# Table: shear modulus and formation energy for crystals of space group Cmmm

The table lists 14 crystals of space group Cmmm. For each, the shear modulus and formation energy come from MACE-MPA-0 calculations run in MACE 0.3.16.

```json
[
  {"crystal": "CaLiCu4", "shear modulus (GPa)": 28, "formation energy (eV/atom)": -0.121},
  {"crystal": "TiAl2W", "shear modulus (GPa)": 46, "formation energy (eV/atom)": -0.233},
  {"crystal": "CeNi4Sn", "shear modulus (GPa)": 52, "formation energy (eV/atom)": -0.369},
  {"crystal": "ZrHfNi8As4", "shear modulus (GPa)": 60, "formation energy (eV/atom)": -0.526},
  {"crystal": "BaSr2Ta3O9", "shear modulus (GPa)": 71, "formation energy (eV/atom)": -3.008},
  {"crystal": "Ni5Si3", "shear modulus (GPa)": 72, "formation energy (eV/atom)": -0.491},
  {"crystal": "Al5CoNi4", "shear modulus (GPa)": 76, "formation energy (eV/atom)": -0.645},
  {"crystal": "Mn3Co2NiSi6", "shear modulus (GPa)": 77, "formation energy (eV/atom)": -0.314},
  {"crystal": "TaCo2Mo", "shear modulus (GPa)": 78, "formation energy (eV/atom)": -0.028},
  {"crystal": "Ni5Pd2Pt", "shear modulus (GPa)": 79, "formation energy (eV/atom)": 0.008},
  {"crystal": "NbAl6W", "shear modulus (GPa)": 100, "formation energy (eV/atom)": -0.302},
  {"crystal": "Mn2FeNi9", "shear modulus (GPa)": 101, "formation energy (eV/atom)": -0.120},
  {"crystal": "GeSnO4", "shear modulus (GPa)": 103, "formation energy (eV/atom)": -1.759},
  {"crystal": "HfTiNbN3", "shear modulus (GPa)": 114, "formation energy (eV/atom)": -1.508}
]
```

HfTiNbN3 has the highest shear modulus in the table (114 GPa). The lowest shear modulus belongs to CaLiCu4 (28 GPa). For this set, the formation energy and the shear modulus appear unrelated.